# Calculated values of distance to the site's neighbours and change in volume per atom across lutetium-doped crystals

This data set lists the distance to the site's neighbours and change in volume per atom of 11 lutetium-doped crystals, all calculated with PET-OMAD-S in UPET 0.3.1.

| crystal | crystal structure | defect | mean distance to neighbours (Å) | change in volume (%) |
|---|---|---|---|---|
| MgO | rock salt | Lu-doped, cell of 54 atoms | 2.2033 | 2.14 |
| Pt | fcc | Lu-doped, cell of 36 atoms | 2.7947 | 1.04 |
| LaAlO3 | R-3c | Lu-doped, cell of 40 atoms | 2.6591 | -0.60 |
| La3Si2 | P4/mbm | Lu-doped, cell of 30 atoms | 3.0490 | -1.14 |
| ScIr2 | cubic Laves | Lu-doped, cell of 24 atoms | 3.1005 | 0.60 |
| YAlRu3Si | P-6m2 | Lu-doped, cell of 36 atoms | 3.2853 | -0.25 |
| Cu2ZnSnS4 | I-42m | Lu-doped, cell of 32 atoms | 2.5033 | 0.43 |
| SrCu2O3 | Pmmn | Lu-doped, cell of 48 atoms | 2.4537 | -1.40 |
| Ag | fcc | Lu-doped, cell of 27 atoms | 2.9153 | 2.20 |
| MoN | P6_3/mmc | Lu-doped, cell of 32 atoms | 2.2685 | 1.48 |
| YB4 | P4/mbm | Lu-doped, cell of 40 atoms | 2.7912 | -0.46 |

In this table, the distance to the site's neighbours and the change in volume per atom show no clear relation to each other. The distance to the site's neighbours ranges from 2.2033 Å for Lu-doped MgO up to 3.2853 Å for Lu-doped YAlRu3Si. For the 3 crystals that contain oxygen, the mean distance to the site's neighbours comes to 2.4387 Å, against 2.8385 Å for the other entries.